For this part of the report, 17 point defects in crystals that contain indium were calculated with PET-MAD-S 1.6+D3(BJ) in UPET 0.3.1, and their maximum shift of a host atom and outward shift of the neighbours are given in the table.

```
crystal,crystal structure,defect,max. shift of a host atom (Å),mean outward shift of neighbours (Å)
GaIn3Se4,P3m1,"In vacancy (site 1 of 3), cell of 31 atoms",1.347,-0.79
GaIn3P4,Cm,"Ga-on-P antisite (site 2 of 4), cell of 32 atoms",0.082,0.03
Ga2In4As3P3,Cm,"In vacancy (site 1 of 4), cell of 23 atoms",0.418,-0.18
In2SbAs,P-4m2,"As vacancy, cell of 31 atoms",0.444,-0.40
In2TeSe,P3m1,"Se vacancy (site 2 of 2), cell of 31 atoms",0.281,-0.28
Ga7InSe7S,P3m1,"Se vacancy (site 4 of 7), cell of 47 atoms",0.311,-0.31
Y9Sc2InN12,C2/m,"Sc-on-Y antisite (site 2 of 4), cell of 24 atoms",0.112,-0.07
InSe,R3m,"In vacancy (site 2 of 2), cell of 27 atoms",1.330,-0.78
Ga5In3Te3Se5,P3m1,"In-on-Ga antisite (site 2 of 5), cell of 48 atoms",0.155,0.15
InSb3Se6,R3m,"Se vacancy (site 5 of 6), cell of 29 atoms",0.297,-0.19
Ga2In2Se3S,P3m1,"Ga vacancy (site 2 of 2), cell of 31 atoms",1.196,-0.59
In2AsP,Pmm2,"As vacancy, +1% biaxial strain in the (100) plane, cell of 31 atoms",0.509,-0.37
ScAlInN3,P3m1,"Sc-on-Al antisite, −1.5% biaxial strain in the (0001) plane, cell of 24 atoms",0.087,0.08
Ga3In2As5,R3m,"In-on-Ga antisite (site 1 of 3), cell of 30 atoms",0.153,0.13
In4As3P,Amm2,"As-on-In antisite (next to 2 As and 2 P), cell of 32 atoms",0.047,-0.03
ScAlGaInO6,R3,"In-on-Al antisite, cell of 40 atoms",0.216,0.16
Ga3InTeSe3,P1,"Se vacancy (site 6 of 6), cell of 31 atoms",0.356,-0.33
```

At the top end, the maximum shift of a host atom of the In vacancy in GaIn3Se4 was 1.347 Å. At the bottom end was the As-on-In antisite in In4As3P, with a maximum shift of a host atom of 0.047 Å. I found that a larger maximum shift of a host atom usually went together with a smaller outward shift of the neighbours. An exception to this was the In-on-Al antisite in ScAlGaInO6: its maximum shift of a host atom (0.216 Å) was larger than that of the As-on-In antisite in In4As3P (0.047 Å), but its outward shift of the neighbours (0.16 Å) was larger than that of the As-on-In antisite in In4As3P (-0.03 Å). The 8 crystals that contain selenium had a mean maximum shift of a host atom of 0.659 Å, while the mean for the remaining crystals was 0.230 Å.